## Computed maximum zone-centre phonon frequency without LO shift, Young's modulus, mean nearest-neighbour distance and elastic constant C44 for crystals of space group P4/mmm that contain selenium

The table below lists the maximum zone-centre phonon frequency without LO shift, Young's modulus, mean nearest-neighbour distance and elastic constant C44 of 11 crystals of space group P4/mmm that contain selenium, all calculated with PET-OMat-S in UPET.

```
crystal      max. phonon at Γ, no LO shift (cm⁻¹)  Young's modulus (GPa)  mean nearest-neighbour distance (Å)  C44 (GPa)
K3BaSe2Cl                                     145                  18.22                                 3.23        2.1
K3BaSe2I                                      142                  20.41                                 3.38        3.3
K3BaSe2Br                                     125                  22.60                                 3.29        3.9
Hg4Te2SeS                                     139                  48.54                                 2.95       15.8
Sn4Te2SeS                                      94                  56.36                                 3.10       10.4
Cd4Te2SeS                                     142                  65.75                                 2.94       21.3
Zn2Ge2Te3Se                                   164                  68.88                                 2.78       21.2
Ba2TaAlSe6                                    211                  77.38                                 2.74       26.9
PtGeTeSe                                      150                  85.91                                 2.78       16.0
SnPbSeO2                                      531                 115.98                                 2.39       23.9
WSeO2                                         633                 220.32                                 2.07       47.0
```

On the whole, elastic constant C44 and mean nearest-neighbour distance pull in opposite directions here: where the elastic constant C44 is higher, the mean nearest-neighbour distance is usually smaller. Counterexample: Cd4Te2SeS, elastic constant C44 21.3 GPa, mean nearest-neighbour distance 2.94 Å, against PtGeTeSe, elastic constant C44 16.0 GPa, mean nearest-neighbour distance 2.78 Å. The elastic constant C44 is higher for Cd4Te2SeS, the mean nearest-neighbour distance larger. Consider the series K3BaSe2Cl 2.1 GPa, K3BaSe2Br 3.9 GPa, K3BaSe2I 3.3 GPa, where one element moves down its group. The elastic constant C44 changes direction along the way. Not every crystal here is necessarily makeable, and these calculations cannot settle that. Some exist only on paper.